Below you'll find net spin moment per atom and band gap on the k-point mesh for 10 crystals that contain oxygen. These are calculated values. I used VASP with r2SCAN. All crystal structures come from an earlier relaxation with PBE+U. A gap below 0.1 eV counts as zero. The mean atomic mass only depends on the formula. It isn't one of the calculated values.

<table>
<tr><th>crystal</th><th>net moment per atom (μB)</th><th>gap on the k-point mesh (eV)</th><th>mean atomic mass (u)</th></tr>
<tr><td>Sr2VCu2O5 (Immm)</td><td>0.00</td><td>0.0</td><td>43</td></tr>
<tr><td>Li3Ni4SnO8 (P-1)</td><td>0.06</td><td>0.2</td><td>31</td></tr>
<tr><td>HfVCuO4 (Imma)</td><td>0.00</td><td>0.2</td><td>51</td></tr>
<tr><td>Ba3LuV4O12 (R-3m)</td><td>0.05</td><td>0.2</td><td>49</td></tr>
<tr><td>NbVMn2O7 (Ima2)</td><td>0.00</td><td>0.5</td><td>33</td></tr>
<tr><td>LuCo6AgO8 (R-3)</td><td>0.00</td><td>0.6</td><td>48</td></tr>
<tr><td>Cr6MoO12 (R-3)</td><td>0.95</td><td>0.7</td><td>32</td></tr>
<tr><td>Li3TiFe3O8 (R-3m)</td><td>0.33</td><td>1.0</td><td>24</td></tr>
<tr><td>Li4Al3FeO8 (R-3m)</td><td>0.31</td><td>1.4</td><td>18</td></tr>
<tr><td>CaInNiO4 (P2_12_12_1)</td><td>0.00</td><td>1.5</td><td>40</td></tr>
</table>

I split the table. The 4 crystals that contain vanadium average 0.01 μB in net spin moment per atom. The remaining ones average 0.28 μB. There is a rough inverse trend. A higher mean atomic mass mostly comes with a smaller net spin moment per atom. Ba3LuV4O12 and NbVMn2O7 go against this. Ba3LuV4O12 has the higher mean atomic mass of the two (49 u against 33 u), but its net spin moment per atom is larger: 0.05 μB against 0.00 μB. Likewise for Cr6MoO12 and Li4Al3FeO8. For Cr6MoO12 the mean atomic mass is 32 u, for Li4Al3FeO8 it is 18 u. So Cr6MoO12 has the higher mean atomic mass. But the net spin moment per atom of Cr6MoO12 (0.95 μB) is larger than that of Li4Al3FeO8 (0.31 μB).

Calculations like these cannot show that every crystal here can be made. Some of them are only known on paper.